Results for crystals of four elements: Debye temperature, formation energy and refractive index

This table collects Debye temperature, formation energy and refractive index for 9 crystals of four elements, all obtained from PBEsol calculations in VASP 6.6.1.

| crystal | structure | elastic Debye temperature (K) | formation energy (eV/atom) | long-wavelength refractive index |
|---|---|---|---|---|
| K6ZnCdH10 | I-42m | 297.1 | -0.2218 | 1.777 |
| ScAl2GaN4 | P2/m | 897.7 | -1.2087 | 2.719 |
| TiGeN2O | Cc | 437.0 | -1.2543 | 2.217 |
| TiMoN2O2 | C2/m | 552.1 | -1.6246 | 3.165 |
| Zn2Al3InO8 | R-3m | 635.3 | -2.4049 | 1.943 |
| Al2GaInO6 | P-3m1 | 639.9 | -2.4248 | 1.974 |
| NaTlGeF6 | F-43m | 235.3 | -2.4710 | 1.531 |
| Y2AsPO8 | I-4m2 | 519.4 | -2.8127 | 1.867 |
| Li2LuYF8 | I-4 | 375.8 | -3.7615 | 1.543 |

Sorting by refractive index shows a tendency: a higher refractive index is usually paired with a higher Debye temperature. One exception is TiGeN2O against Zn2Al3InO8: TiGeN2O has the higher refractive index (2.217 against 1.943), yet its Debye temperature is lower (437.0 K against 635.3 K). Another deviation occurs between TiMoN2O2 and Al2GaInO6. The refractive index is higher for TiMoN2O2 (3.165) than for Al2GaInO6 (1.974), whereas the Debye temperature is lower for TiMoN2O2 (552.1 K) than for Al2GaInO6 (639.9 K).

Some of these crystals exist only on paper, and calculations of this kind do not show which ones can be made.